## Comparing crystals that contain phosphorus by volume per atom, density and band gap

The table below lists the volume per atom, density and band gap of 10 crystals that contain phosphorus, all calculated with LDA in CP2K.

```
crystal           volume per atom (Å³)  density (g/cm³)  band gap (eV)
PNO (I2_12_12_1)                 12.05              2.8            5.1
Al5InP6 (C222)                   20.72              2.9            1.5
Al2AsP (P2_1/m)                  21.80              3.0            0.3
AsP (P2_1)                       19.16              4.6            0.0
GaB3Sb2P2 (Cmm2)                 16.28              5.2            0.0
CaAgP (P-62m)                    18.63              5.3            0.0
Ga2InSb2P (P3m1)                 26.91              5.4            0.0
Ca3Ag3As2P (P-6)                 19.55              5.9            0.0
Fe2Sb2PS (Pm)                    15.87              7.3            0.0
Mo3As2P (P-62c)                  15.02              8.6            0.0
```

Mo3As2P comes out with the highest density, at 8.6 g/cm³, while PNO has the lowest density, at 2.8 g/cm³. There is a rough trend that the density is lower where the band gap is larger.